Calculated densities of states near the Fermi level for crystals that contain nitrogen

We look at 10 crystals that contain nitrogen. Their densities of states near the Fermi level were calculated with WC. The code was FLEUR. These calculations start from structures relaxed with LDA. The mean atomic mass is not a calculated result. It follows from the formula.

```
crystal,structure,DOS within 0.2 eV of the Fermi level (states/eV per atom),mean atomic mass (u)
W2N,I4_1/amd,0.6,127
HfVW2N2,P4mm,0.4,104
HfN,rock salt,0.3,96
WMoN2,Pmm2,0.5,77
TaNbN2,P3m1,0.2,75
HfTiWN3,P3m1,0.4,75
HfTiNbN3,P3m1,0.4,60
Fe3RhN,Pm-3m,1.2,57
ZrMoN2,P-3m1,0.3,54
TiAl3N4,P-43m,0.5,23
```

Sorting by density of states near the Fermi level gives no clear order in mean atomic mass. The two look unrelated in this set. Fe3RhN has the highest density of states near the Fermi level, at 1.2 states/eV per atom. TaNbN2 has the lowest, at 0.2 states/eV per atom.